For 14 crystals of two elements, the density and volume per atom were calculated with LAK using VASP, and the results are collected below.

```
crystal,structure,density (g/cm³),volume per atom (Å³)
LiBi,P4/mmm,6.99,25.6
ZrS2,Fd-3m,3.51,24.5
SiSn,CsCl type,5.76,21.2
YAl2,cubic Laves,3.87,20.4
CuSn,NiAs type,7.66,19.8
Ti3Sb,Pm-3n,6.06,18.2
IrMo7,Pm-3,11.10,16.2
WO3,P6/mmm,6.33,15.2
AlF3,ReO3 type,3.00,11.6
TaN,WC type,14.63,11.1
TaN,NiAs type,14.85,10.9
RuO2,rutile,6.80,10.8
CO2,P6_422,3.00,8.1
Li2O,antifluorite,2.12,7.8
```

- TaN (NiAs type) has the highest density (14.85 g/cm³) and Li2O the lowest density (2.12 g/cm³).
- Within these crystals, the density gives little guide to the volume per atom.
- In g/cm³, density is 1.6605 times the mean atomic mass in u divided by the volume per atom in Å³.